The table below lists the substitution energy, change in volume per atom and distance to the site's neighbours of 16 point defects in crystals that contain sulfur, calculated with PET-OMat-S+D3(BJ) in UPET 0.3.1.

```
crystal     crystal structure                                                               defect  substitution energy (eV)  change in volume (%)  mean distance to neighbours (Å)
Mo4Te3SeS4                 Cm                                           Nb-doped, cell of 24 atoms                      −0.9                  0.26                            2.505
Hg3TeS2                  P3m1                                           Zn-doped, cell of 24 atoms                      −0.8                 −2.23                            2.471
ZrTiSeS3                 P3m1                                           Hf-doped, cell of 24 atoms                      −0.1                 −0.07                            2.523
In4Se3S                  P3m1                                           Ga-doped, cell of 32 atoms                      −0.1                 −1.08                            2.539
PtSnSe2S2                P3m1                                           Te-doped, cell of 24 atoms                       0.2                  2.41                            2.658
MgCd2S3                  P3m1                                           Cl-doped, cell of 24 atoms                       0.4                  1.88                            2.716
HfS2                CdI2 type                                           Gd-doped, cell of 27 atoms                       0.5                  2.70                            2.689
Ga4SeS3                  P3m1  I-doped, −2.4% biaxial strain in the (0001) plane, cell of 32 atoms                       0.8                  1.05                            2.724
SiS2                CdI2 type                                           Fe-doped, cell of 27 atoms                       0.8                 −0.39                            2.274
Ga3InSe2S2               P3m1                                            I-doped, cell of 32 atoms                       0.9                  2.87                            2.914
Zn2In2S5                  R3m                                           Ga-doped, cell of 36 atoms                       1.0                  0.65                            2.358
Hf3TiSe3S5               P3m1                                           Nb-doped, cell of 48 atoms                       1.0                 −0.01                            2.552
Al2SeS                  P-6m2                                            N-doped, cell of 32 atoms                       1.4                 −2.18                            1.873
MoS2                 P6_3/mmc                                           Fe-doped, cell of 24 atoms                       2.4                 −1.40                            2.304
ZrHf3Se3S5                 Cm                                            V-doped, cell of 24 atoms                       2.9                 −2.75                            2.469
WMoS4                   P-6m2                                           In-doped, cell of 24 atoms                       4.8                  2.93                            2.548
```

At 2.93 %, In-doped WMoS4 has the largest change in volume per atom in the table, and V-doped ZrHf3Se3S5, at −2.75 %, has the smallest. There is a general tendency for the distance to the site's neighbours to be larger when the change in volume per atom is larger. Compared with Ga-doped In4Se3S, Ga-doped Zn2In2S5 has a larger change in volume per atom (0.65 % versus −1.08 %) but a smaller distance to the site's neighbours (2.358 Å versus 2.539 Å), contrary to the general pattern.

Only neutral defects are treated, and the energies assume exchange of atoms with the pure elements.